Elastic constant C12, elastic constant C11 and Young's modulus for a set of crystals of two elements

This table contains 12 crystals of two elements and their elastic constant C12, elastic constant C11 and Young's modulus, each calculated with PBE+D3 in VASP.

| crystal | C12 (GPa) | C11 (GPa) | Young's modulus (GPa) |
|---|---|---|---|
| BN (zinc blende) | 173 | 791.69 | 871 |
| SiC (wurtzite) | 105 | 504.35 | 438 |
| BAs (zinc blende) | 67 | 270.40 | 291 |
| SnC (zinc blende) | 93 | 202.58 | 209 |
| ZnS (wurtzite) | 60 | 126.99 | 89 |
| AlAs (zinc blende) | 53 | 106.42 | 101 |
| ZnTe (wurtzite) | 37 | 81.69 | 59 |
| InAs (zinc blende) | 41 | 72.33 | 63 |
| CdSe (wurtzite) | 43 | 67.64 | 36 |
| InSe (P6_3/mmc) | 21 | 61.33 | 36 |
| CdTe (wurtzite) | 33 | 56.03 | 33 |
| Li3Pb (Fm-3m) | 24 | 37.29 | 46 |

The elastic constant C12 and the elastic constant C11 generally rise together across the table. The tendency does not hold for CdSe and ZnTe. The elastic constant C12 of CdSe is higher, 43 GPa against 37 GPa, but its elastic constant C11, 67.64 GPa, is lower than that of ZnTe, 81.69 GPa. The elastic constant C12 ranges from 21 GPa for InSe to 173 GPa for BN.